For 11 crystals that contain copper, the volume per atom and density were calculated with PBE. The calculations were run in VASP 6.6.1, and the results are collected in the table below. The mean atomic mass is determined by the formula and does not depend on the calculations.

```
crystal     structure  volume per atom (Å³)  mean atomic mass (u)  density (g/cm³)
K2CuBiBr6       Fm-3m                 33.71                  83.0            4.090
LiCuBr2        P4/mmm                 20.20                  57.6            4.733
Sr4CuAgO8        C2/m                 14.27                  46.4            5.403
BaNiCuP2        I-4m2                 19.14                  64.3            5.580
Cu2S            F-43m                 14.79                  53.1            5.954
Al5Cu5Ru2          R3                 13.60                  54.6            6.661
Co4CuPd        P4/mmm                 14.93                  67.6            7.522
Al2Cu3Ag3        Pmm2                 14.95                  71.0            7.891
Al2CoCuRu2     P4/mmm                 12.79                  63.1            8.195
LiCuPt2O6         R32                 10.60                  55.7            8.722
Co3Cu3Sn2        R-3m                 13.81                  75.6            9.093
```

Crystals with a higher density tend to have a smaller volume per atom. The tendency does not hold for Al2Cu3Ag3 and Sr4CuAgO8: Al2Cu3Ag3 has the higher density, 7.891 g/cm³ against 5.403 g/cm³, but a larger volume per atom, 14.95 Å³ against 14.27 Å³. A larger volume per atom does not make Al2Cu3Ag3 less dense than Sr4CuAgO8. The atoms of Al2Cu3Ag3 are heavier on average, 71.0 u compared with 46.4 u. Because density is mean atomic mass over volume per atom, the heavier atoms lead to the higher density. The tendency is broken once more by Co3Cu3Sn2 in comparison with Al2CoCuRu2. Of the two, Co3Cu3Sn2 shows the higher density, 9.093 g/cm³ as opposed to 8.195 g/cm³. Its volume per atom of 13.81 Å³ is larger than that of Al2CoCuRu2, which is 12.79 Å³. Co3Cu3Sn2 has the larger volume per atom and yet the higher density. This follows from the mean atomic mass, which is 75.6 u for Co3Cu3Sn2 against 63.1 u for Al2CoCuRu2. Density equals mean atomic mass divided by volume per atom. The heavier atoms of Co3Cu3Sn2 more than make up for the extra volume. The density ranges from 4.090 g/cm³ for K2CuBiBr6 to 9.093 g/cm³ for Co3Cu3Sn2.